Below are 11 single layers. For each, the table gives electron affinity, band gap and ionisation energy as calculated with r2SCAN in VASP. The crystal structures come from an earlier relaxation with PBEsol.

| crystal | electron affinity (eV) | band gap (eV) | ionisation energy (eV) |
|---|---|---|---|
| SnPbSe2 | 3.1 | 1.167 | 4.257 |
| AsP | 3.9 | 0.777 | 4.687 |
| InI | 2.5 | 2.317 | 4.840 |
| As4Se5S | 4.4 | 0.942 | 5.377 |
| AlB3P4 | 3.7 | 1.676 | 5.384 |
| AlP | 2.7 | 2.798 | 5.546 |
| Zr2TeSeS2 | 5.1 | 0.474 | 5.592 |
| P2Se3 | 3.6 | 2.056 | 5.623 |
| NiSnBr4 | 5.0 | 0.946 | 5.907 |
| CdGeBr6 | 5.4 | 1.921 | 7.271 |
| AlClO | 1.4 | 6.843 | 8.263 |

Band gap ranges from 0.474 eV for Zr2TeSeS2 to 6.843 eV for AlClO. A larger electron affinity mostly goes with a smaller band gap in this table. CdGeBr6 goes against this: its electron affinity is larger than that of AsP (5.4 eV against 3.9 eV), yet its band gap is larger (1.921 eV against 0.777 eV). Crystals that contain aluminium number 3. On average their band gap is 3.772 eV. For the remaining crystals it is 1.325 eV.